# Table of band gap, electron affinity and ionisation energy for films with (10-10) faces

For 8 films with (10-10) faces, the band gap, electron affinity and ionisation energy were calculated with rSCAN in VASP 6.6.1. The results follow. Relaxation of the structures was done separately, with PBEsol, before the present calculations.

```
crystal,crystal structure,film,band gap (eV),electron affinity (eV),ionisation energy (eV)
AlN(10-10),wurtzite,13.5 Å,3.132,2.8,5.927
CdSe(10-10),wurtzite,11.2 Å,1.558,4.4,5.976
GaAs(10-10),wurtzite,13.8 Å,1.171,4.0,5.158
Sc2Al3GaN6(10-10),–,"9 Å, Sc at the surface",2.381,1.6,4.014
YF3(10-10),P-3m1,17.0 Å,7.968,1.5,9.494
Al3GaIn2N6(10-10),–,"9 Å, In at the surface",1.501,3.8,5.335
AgCl(10-10),wurtzite,14.6 Å,1.831,4.9,6.690
Al5GaN6(10-10),–,"9 Å, Al at the surface",3.305,2.8,6.143
```

No crystal in the table exceeds the band gap of YF3(10-10), which is 7.968 eV. None falls below that of GaAs(10-10), which is 1.171 eV. Crystals with a larger band gap tend to have a smaller electron affinity. The trend does not hold for AgCl(10-10) against GaAs(10-10). Although AgCl(10-10) has a larger band gap, 1.831 eV compared with 1.171 eV, its electron affinity of 4.9 eV is larger than the 4.0 eV of GaAs(10-10).